This table contains calculated values of the mean nearest-neighbour distance, density and shear modulus for 8 crystals of space group R-3m that contain oxygen. The calculations were made with PBEsol in VASP 6.6.1.

| crystal | mean nearest-neighbour distance (Å) | density (g/cm³) | shear modulus (GPa) |
|---|---|---|---|
| AgAu3O2 | 2.0654 | 11.75 | 10 |
| HgPbO2 | 2.1216 | 8.93 | 11 |
| InAgO2 | 2.0898 | 7.21 | 31 |
| InAuO2 | 2.0720 | 9.73 | 34 |
| BaMgC2O6 | 1.5294 | 3.90 | 35 |
| InCuO2 | 1.9147 | 6.38 | 37 |
| GaInCu2O4 | 1.8993 | 6.34 | 43 |
| Al3GaAg4O8 | 1.9671 | 6.58 | 60 |

Crystals with a higher shear modulus tend to have a lower density. This does not hold for Al3GaAg4O8 and BaMgC2O6. The shear modulus of Al3GaAg4O8 is higher, 60 GPa against 35 GPa, while its density is higher, 6.58 g/cm³ against 3.90 g/cm³. Along InCuO2 37 GPa, InAgO2 31 GPa, InAuO2 34 GPa, where only one element changes down a group, the shear modulus shows no steady trend. A shear modulus of 60 GPa is calculated for Al3GaAg4O8, the highest value in the table. The lowest, 10 GPa, belongs to AgAu3O2.